# Formation energy, density and volume per atom for a set of crystals of space group P6_3mc that contain tin

Listed below are 11 crystals of space group P6_3mc that contain tin together with their formation energy, density and volume per atom, as calculated in VASP at the PBE level. The mean atomic mass is simply read off from the formula of each crystal, not obtained from the calculations.

| crystal | formation energy (eV/atom) | mean atomic mass (u) | density (g/cm³) | volume per atom (Å³) |
|---|---|---|---|---|
| ZnSnTe2 | -0.24 | 109.8 | 4.87 | 37.5 |
| Ge3Sn | 0.06 | 84.1 | 5.20 | 26.9 |
| SrSnS3 | -0.90 | 60.5 | 3.78 | 26.6 |
| LaAuSn | -0.88 | 151.5 | 9.49 | 26.5 |
| GeSnO4 | -1.35 | 42.6 | 2.81 | 25.2 |
| NbTlSn2 | 0.26 | 133.7 | 9.15 | 24.3 |
| LuAuSn | -0.73 | 163.5 | 11.71 | 23.2 |
| MgAuSn | -0.35 | 113.3 | 8.19 | 23.0 |
| SnC | 0.75 | 65.4 | 6.60 | 16.4 |
| Zn2SnO3 | -1.22 | 49.6 | 5.66 | 14.6 |
| SiSnC2 | 0.41 | 42.7 | 5.31 | 13.4 |

There is a tendency, rather than a strict rule, for a higher mean atomic mass to accompany a higher density. Compare ZnSnTe2 with Zn2SnO3. The mean atomic mass is 109.8 u for ZnSnTe2 and 49.6 u for Zn2SnO3, so ZnSnTe2 has the higher mean atomic mass, but its density is lower: 4.87 g/cm³ against 5.66 g/cm³.

The larger volume per atom of ZnSnTe2 accounts for its lower density compared with Zn2SnO3, despite its heavier atoms. Density equals mean atomic mass over volume per atom, and the volumes are 37.5 Å³ and 14.6 Å³ respectively. The highest density in the table belongs to LuAuSn, at 11.71 g/cm³, and the lowest to GeSnO4, at 2.81 g/cm³.